The table below lists the change in volume per atom and substitution energy of 18 bismuth-doped crystals that contain selenium, calculated with PBE+D3(BJ) in VASP.

<table>
<tr><th>crystal</th><th>crystal structure</th><th>defect</th><th>change in volume (%)</th><th>substitution energy (eV)</th></tr>
<tr><td>WMoSeS3</td><td>P3m1</td><td>Bi-doped, cell of 24 atoms</td><td>2.0</td><td>2.1</td></tr>
<tr><td>Mo4TeSe3S4</td><td>P3m1</td><td>Bi-doped, cell of 36 atoms</td><td>2.8</td><td>4.4</td></tr>
<tr><td>PtSnSe2S2</td><td>P3m1</td><td>Bi-doped, cell of 36 atoms</td><td>0.4</td><td>0.8</td></tr>
<tr><td>WSe2</td><td>P6_3/mmc</td><td>Bi-doped, +2.4% biaxial strain in the (0001) plane, cell of 24 atoms</td><td>1.5</td><td>2.4</td></tr>
<tr><td>WMoSe2S2</td><td>P3m1</td><td>Bi-doped, cell of 36 atoms</td><td>1.3</td><td>2.1</td></tr>
<tr><td>TaNbTe2Se2</td><td>P-6m2</td><td>Bi-doped, cell of 24 atoms</td><td>1.4</td><td>2.0</td></tr>
<tr><td>WMo3Se8</td><td>Pmm2</td><td>Bi-doped, cell of 24 atoms</td><td>5.0</td><td>5.2</td></tr>
<tr><td>HfPtSnSe6</td><td>P3m1</td><td>Bi-doped, cell of 36 atoms</td><td>0.6</td><td>0.8</td></tr>
<tr><td>W2Mo2Se5S3</td><td>P3m1</td><td>Bi-doped, cell of 36 atoms</td><td>3.2</td><td>5.1</td></tr>
<tr><td>WMo3Se2S6</td><td>Cm</td><td>Bi-doped, cell of 24 atoms</td><td>5.1</td><td>6.1</td></tr>
<tr><td>Mo4SeS7</td><td>Pm</td><td>Bi-doped, cell of 24 atoms</td><td>5.0</td><td>6.1</td></tr>
<tr><td>ZrTiSe4</td><td>P2/m</td><td>Bi-doped, +2.4% biaxial strain in the (100) plane, cell of 24 atoms</td><td>-0.4</td><td>3.5</td></tr>
<tr><td>TiSn3Se8</td><td>P-3m1</td><td>Bi-doped, cell of 36 atoms</td><td>0.7</td><td>0.9</td></tr>
<tr><td>Sb2As2Te3Se3</td><td>R3m</td><td>Bi-doped, cell of 30 atoms</td><td>1.0</td><td>1.5</td></tr>
<tr><td>GaIn3TeSe3</td><td>P3m1</td><td>Bi-doped, cell of 32 atoms</td><td>-0.6</td><td>1.9</td></tr>
<tr><td>W3MoSe7S</td><td>P3m1</td><td>Bi-doped, cell of 36 atoms</td><td>3.4</td><td>4.8</td></tr>
<tr><td>WMoSe4</td><td>P-6m2</td><td>Bi-doped, +2.4% biaxial strain in the (0001) plane, cell of 24 atoms</td><td>0.3</td><td>4.8</td></tr>
<tr><td>Zr2HfSe6</td><td>P-3m1</td><td>Bi-doped, cell of 36 atoms</td><td>1.0</td><td>4.1</td></tr>
</table>

The change in volume per atom ranges from -0.6 % for Bi-doped GaIn3TeSe3 up to 5.1 % for Bi-doped WMo3Se2S6. On the whole, crystals with a larger change in volume per atom also tend to have a higher substitution energy, although the trend is not without exceptions. Looking closely, Bi-doped TaNbTe2Se2 and Bi-doped WMoSe4 do not fit the pattern. The change in volume per atom is 1.4 % for Bi-doped TaNbTe2Se2 and 0.3 % for Bi-doped WMoSe4, while the substitution energy is 2.0 eV for Bi-doped TaNbTe2Se2 and 4.8 eV for Bi-doped WMoSe4, so the substitution energy of Bi-doped TaNbTe2Se2 is lower. If we separate out the 9 crystals that contain molybdenum, their mean change in volume per atom comes to 3.1 %, compared with 0.6 % for the others.